### Change in volume per atom and distance to the site's neighbours across a set of point defects in crystals that contain indium

The table below lists the change in volume per atom and distance to the site's neighbours of 15 point defects in crystals that contain indium, which I calculated with PET-OMat-S+D3(BJ) in UPET.

```
crystal      crystal structure                      defect  change in volume (%)  mean distance to neighbours (Å)
InTe                  P6_3/mmc                      25% As                -4.678                             2.64
AlGaIn2N4                 P3m1  Pb-doped, cell of 48 atoms                 0.984                             2.22
InCuSe2                  I-42d  Ga-doped, cell of 32 atoms                 2.431                             2.49
GaInAs2                  P-4m2                    12.5% Ge                -0.001                             2.53
GaIn3P4                    R3m                      25% Se                 5.988                             2.59
Ga2In2Se3S                P3m1  Cd-doped, cell of 32 atoms                 0.876                             2.62
AlGaIn2Sb4                Pmm2  Zn-doped, cell of 32 atoms                -0.379                             2.64
GaIn3Se4                  P3m1                    8.33% Pb                 0.746                             2.81
AlInSbAs                  P3m1                    11.1% Te                 1.855                             2.85
AlIn5AsP5                 P3m1  Ga-doped, cell of 48 atoms                 0.069                             2.46
Al2Ga2InAs5                R3m                    16.7% Sn                 1.944                             2.64
Ga3InTe4                  P3m1  Zn-doped, cell of 32 atoms                -0.552                             2.64
Ga3InAs4                  Amm2  Hg-doped, cell of 32 atoms                -0.224                             2.58
InCuTe2                  I-42d                       5% Bi                 0.246                             2.75
GaInTeSe                 P-6m2                    12.5% Si                -0.593                             2.56
```

There was no clear trend between the change in volume per atom and the distance to the site's neighbours in this set. Of all the crystals in the table, AlInSbAs with 11.1% Te came out with the largest distance to the site's neighbours, 2.85 Å, while Pb-doped AlGaIn2N4 came out with the smallest distance to the site's neighbours, 2.22 Å.